For 11 palladium-doped crystals, change in volume per atom and density of states near the Fermi level were computed with VASP at the PBEsol level and are collected below.

```
crystal	crystal structure	defect	change in volume (%)	DOS within 0.4 eV of the Fermi level (states/eV per atom)
HfCoNiSi2	I-4m2	Pd-doped, cell of 25 atoms	2.0	0.6
Ni2Ge	P6_3/mmc	Pd-doped, cell of 36 atoms	1.4	0.6
TiCo2Sn	Heusler	Pd-doped, cell of 32 atoms	1.3	0.6
Al4Ni3Cu	P4/mmm	Pd-doped, cell of 32 atoms	1.3	0.3
Co3Ru	P6_3/mmc	Pd-doped, cell of 24 atoms	0.9	1.4
ZrRu	CsCl type	Pd-doped, cell of 32 atoms	0.4	0.4
AlCu	R-3m	Pd-doped, cell of 32 atoms	0.3	0.3
Li4RhH4	I4/m	Pd-doped, cell of 36 atoms	0.3	0.1
TaCo2Ru	P4/mmm	Pd-doped, cell of 32 atoms	0.2	1.0
Ti6AuIr	Pm-3	Pd-doped, cell of 32 atoms	-0.3	1.2
Au	hcp	Pd-doped, cell of 36 atoms	-0.5	0.3
```

Changes in volume per atom range from −0.5 % for Pd-doped Au to 2.0 % for Pd-doped HfCoNiSi2. Across these crystals, change in volume per atom does not follow density of states near the Fermi level in any evident way.